Below are r2SCAN values of mean nearest-neighbour distance and formation energy for 9 crystals that contain tantalum, all calculated with VASP.

```
crystal      structure  mean nearest-neighbour distance (Å)  formation energy (eV/atom)
Ta2Co9W            R3m                               2.4591                       −0.02
Ta2W2Si5Ge3         Pm                               2.6612                       −0.19
Ta3WC2           P-3m1                               2.1693                       −0.55
TaNb2C3         I4/mmm                               2.2233                       −0.71
NaLiTa2S6         Cmmm                               2.5057                       −1.06
HfTaNb2N4         P4mm                               2.2071                       −1.35
TiTa2Nb3N6        P3m1                               2.2098                       −1.41
TaIrO4          Pmn2_1                               1.9615                       −1.99
Na3LiTa4O12        R32                               2.0408                       −2.92
```

In most cases, the larger the mean nearest-neighbour distance, the higher the formation energy. Exceptions exist. One is NaLiTa2S6, whose mean nearest-neighbour distance of 2.5057 Å is larger than the 2.1693 Å of Ta3WC2, while its formation energy of −1.06 eV/atom is lower than the −0.55 eV/atom of Ta3WC2. The highest formation energy in the table belongs to Ta2Co9W (−0.02 eV/atom), the lowest formation energy to Na3LiTa4O12 (−2.92 eV/atom). A mean formation energy of −0.25 eV/atom holds for the 3 crystals that contain tungsten, compared with −1.57 eV/atom for the remaining ones.